Films that contain copper: mean nearest-neighbour distance and net spin moment per atom

Recorded below are the mean nearest-neighbour distance and net spin moment per atom of 10 films that contain copper. Every value was calculated with PBEsol using VASP 6.6.1.

| crystal | crystal structure | film | mean nearest-neighbour distance (Å) | net moment per atom (μB) |
|---|---|---|---|---|
| GdAl3Cu(100) | I4mm | 6.2 Å | 2.5473 | 1.45 |
| CoCu(100) | C2/m | 4.0 Å | 2.3744 | 0.83 |
| CoNiCu(010) | Imm2 | 7.0 Å | 2.4082 | 0.77 |
| MgFeCuMo(110) | P4mm | 5.6 Å | 2.5196 | 0.56 |
| CoCu3(111) | Cu3Au type | 4.1 Å | 2.4169 | 0.43 |
| CoCuAg2(110) | P4mm | 5.8 Å | 2.5044 | 0.43 |
| CoCu5(001) | P2/m | 12.4 Å | 2.4732 | 0.23 |
| Al2CoCu3(11-20) | R-3m | 5.8 Å | 2.3270 | 0.18 |
| NiCu(10-10) | R-3m | 5.7 Å | 2.4088 | 0.16 |
| NiCu2(001) | – | 11 Å, Ni at the surface | 2.4754 | 0.15 |

Of the crystals in the table, GdAl3Cu(100) has the largest mean nearest-neighbour distance, at 2.5473 Å, and Al2CoCu3(11-20) the smallest, at 2.3270 Å. No clear relation between the mean nearest-neighbour distance and the net spin moment per atom appears in this table. CoNiCu(010) and NiCu(10-10) have almost the same mean nearest-neighbour distance (2.4082 Å and 2.4088 Å) but a clearly different net spin moment per atom (0.77 μB and 0.16 μB).